# Calculated minimum direct gap, effective hole mass and Debye temperature for crystals that contain oxygen

In this section we compare 10 crystals that contain oxygen. With PBE in the unnamed code, we calculate their minimum direct gap, effective hole mass and Debye temperature, which the table lists.

<table>
<tr><th>crystal</th><th>structure</th><th>minimum direct gap (eV)</th><th>hole mass (mₑ)</th><th>elastic Debye temperature (K)</th></tr>
<tr><td>In2MoO6</td><td>P4_2/mnm</td><td>0.89</td><td>2.1</td><td>471</td></tr>
<tr><td>TaAlPb2O6</td><td>Amm2</td><td>1.70</td><td>0.5</td><td>356</td></tr>
<tr><td>CaTiSO2</td><td>P3m1</td><td>1.93</td><td>0.8</td><td>482</td></tr>
<tr><td>TiSnPb2O6</td><td>P4mm</td><td>2.07</td><td>0.6</td><td>287</td></tr>
<tr><td>Ba2SbPO6</td><td>Fm-3m</td><td>2.59</td><td>1.1</td><td>449</td></tr>
<tr><td>TiZnO3</td><td>Pna2_1</td><td>2.84</td><td>2.3</td><td>494</td></tr>
<tr><td>La2YAl3O9</td><td>P-3m1</td><td>3.50</td><td>0.9</td><td>659</td></tr>
<tr><td>LiNbO3</td><td>R3c</td><td>3.59</td><td>2.0</td><td>523</td></tr>
<tr><td>MgSiO3</td><td>C2/m</td><td>4.76</td><td>2.8</td><td>741</td></tr>
<tr><td>ScAlO3</td><td>R3c</td><td>4.81</td><td>1.1</td><td>765</td></tr>
</table>

At 765 K, the Debye temperature of ScAlO3 is the highest Debye temperature in the table. The lowest Debye temperature belongs to TiSnPb2O6, with 287 K. The minimum direct gap and the Debye temperature mostly rise together: a larger minimum direct gap usually comes with a higher Debye temperature. TiSnPb2O6 does not follow this trend. Its minimum direct gap is larger than that of In2MoO6 (2.07 eV against 0.89 eV), but its Debye temperature is lower (287 K against 471 K). The same happens with Ba2SbPO6 and CaTiSO2. Ba2SbPO6 has the larger minimum direct gap, at 2.59 eV compared with 1.93 eV for CaTiSO2, but its Debye temperature is lower, at 449 K against 482 K. The mean Debye temperature is 421 K for the 3 crystals that contain titanium, compared with 566 K for the rest of the table.